Crystals of space group P3_121, calculated elastic constant C13, volume per atom and Debye temperature

Table lists 8 crystals of space group P3_121 with elastic constant C13, volume per atom and Debye temperature, calculated with PBEsol in VASP 6.6.1.

```
crystal  C13 (GPa)  volume per atom (Å³)  elastic Debye temperature (K)
BeF2          3.65                 11.25                          441.0
InPO4         8.72                 14.04                          216.2
BeH2         12.04                  7.25                          933.0
B2S3         12.86                 17.45                          410.4
BeCl2        12.87                 20.49                          310.6
TiO2         24.85                 19.70                          299.2
Se           28.63                 24.03                          216.6
Te           33.76                 32.02                          195.9
```

Where the volume per atom is larger, the elastic constant C13 is mostly higher too. BeF2 vs BeH2: the volume per atom of BeF2 is larger (11.25 Å³ vs 7.25 Å³), its elastic constant C13 lower (3.65 GPa vs 12.04 GPa). Contrary to the trend. The largest volume per atom belongs to Te (32.02 Å³) and the smallest to BeH2 (7.25 Å³).